## Crystals that contain vanadium: net spin moments per atom

Here we have 9 crystals that contain vanadium, and the table gives their net spin moments per atom as we calculate them with LDA in the unnamed code. We take the crystal structures as relaxed beforehand with PBEsol, and compute everything here on top of them. The mean atomic mass in the table doesn't come from the calculations. We get it straight from the formula.

```
crystal    structure  net moment per atom (μB)  mean atomic mass (u)
VCuI2F          P2/m                      0.00                    77
VCuHI2          P2/m                      0.00                    74
VRuBi2O6      P4/mmm                      0.05                    67
NbVAs2Cl2       P2/m                      0.00                    61
NbVIr2O8        Immm                      0.06                    55
NbV3S8          C2/m                      0.16                    42
NbVRu2O8        Immm                      0.07                    39
NbV3O8          C2/m                      0.32                    31
Ti2NbVO8        Immm                      0.16                    31
```

When the mean atomic mass goes up, the net spin moment per atom mostly goes down. Take VRuBi2O6 and NbVAs2Cl2. The mean atomic mass of VRuBi2O6 is higher, 67 u against 61 u, but its net spin moment per atom, 0.05 μB, is larger than that of NbVAs2Cl2, 0.00 μB. Averaging the net spin moment per atom over the 6 crystals that contain niobium gives 0.13 μB. Over the remaining crystals it gives 0.02 μB.